Calculated maximum atomic spin moment and mean nearest-neighbour distance of crystals that contain chromium

Calculations with LDA in SIESTA yield the maximum atomic spin moment and mean nearest-neighbour distance of the 14 crystals that contain chromium in the table. No calculation is needed for the mean atomic mass, which follows from the formula.

| crystal | max. spin moment of an atom (μB) | mean atomic mass (u) | mean nearest-neighbour distance (Å) |
|---|---|---|---|
| Li4Cr3NiO8 (R-3m) | 2.516 | 23.15 | 1.98 |
| ScCrO3 (R3c) | 2.376 | 28.99 | 1.95 |
| NaCrS2 (R-3m) | 2.808 | 34.78 | 2.48 |
| Sr2CrO4 (I4/mmm) | 1.558 | 41.60 | 2.05 |
| MgCrPBr (Pmm2) | 3.592 | 46.79 | 2.41 |
| CrPbO3 (cubic perovskite) | 1.659 | 61.44 | 2.06 |
| CrAs (NiAs type) | 2.273 | 63.46 | 2.47 |
| Cr2TeSe (P4mm) | 0.347 | 77.64 | 2.45 |
| CrAuS2 (R-3m) | 2.709 | 78.27 | 2.31 |
| CrSb (NiAs type) | 2.708 | 86.88 | 2.68 |
| Cr2SbTe2 (P6_3/mmc) | 2.910 | 96.19 | 2.65 |
| Cr2SiGeTe6 (R3) | 3.239 | 97.03 | 2.55 |
| VCrTe4 (P2/m) | 2.547 | 102.22 | 2.66 |
| HfCrSb2 (P-3m1) | 2.856 | 118.50 | 2.72 |

Of the crystals listed, HfCrSb2 has the largest mean nearest-neighbour distance, at 2.72 Å, and ScCrO3 the smallest mean nearest-neighbour distance, at 1.95 Å. A larger mean nearest-neighbour distance mostly goes with a higher mean atomic mass. A counterexample is NaCrS2, whose mean nearest-neighbour distance of 2.48 Å is larger than the 2.31 Å of CrAuS2, while its mean atomic mass, 34.78 u, is lower than the 78.27 u found for CrAuS2. CrSb and Cr2SiGeTe6 form another exception. Although the mean nearest-neighbour distance of CrSb is larger (2.68 Å against 2.55 Å), its mean atomic mass is lower (86.88 u against 97.03 u). The mean nearest-neighbour distance hardly separates NaCrS2 from Cr2TeSe, at 2.48 Å and 2.45 Å, while the mean atomic mass does, at 34.78 u and 77.64 u.